Below you'll find minimum direct gaps for 15 crystals that contain copper. These are calculated values. I used VASP with PBEsol0. The structures were relaxed with PBEsol before these calculations. The mean atomic mass is not a result of the runs. It comes from the formula.

```
crystal	mean atomic mass (u)	minimum direct gap (eV)
AlCuCl4 (P-42c)	38.72	5.297
Li2CuCl3 (P-3m1)	30.63	5.180
AlGaCu2O4 (P-3m1)	35.97	4.584
ScGaCu2O4 (P-3m1)	38.22	4.338
MgCuHBr2 (P2/m)	49.73	4.098
GaInCu2O4 (P-3m1)	46.95	3.687
LiCuO2 (C2/m)	25.62	3.456
LaCuSeO (P4/nmm)	74.36	3.355
ScCuS2 (P3m1)	43.16	3.337
Cu2O (Pn-3m)	47.70	2.839
Cu8SO3 (P-42m)	49.04	2.726
Cu3AgO2 (Cmce)	55.08	2.561
K5CuSb2 (R-3m)	62.82	2.303
GaCuW2O8 (P2)	52.41	2.134
GaCuSe2 (I-42d)	72.80	1.905
```

Minimum direct gap and mean atomic mass tend to go opposite ways. Where the minimum direct gap is larger, the mean atomic mass is usually lower. Compare AlCuCl4 with LiCuO2. AlCuCl4 has a larger minimum direct gap (5.297 eV against 3.456 eV). Its mean atomic mass, though, is higher: 38.72 u against 25.62 u. The minimum direct gap ranges from 1.905 eV for GaCuSe2 to 5.297 eV for AlCuCl4. LaCuSeO and ScCuS2 have nearly the same minimum direct gap, 3.355 eV and 3.337 eV. Their mean atomic masses differ clearly: 74.36 u against 43.16 u.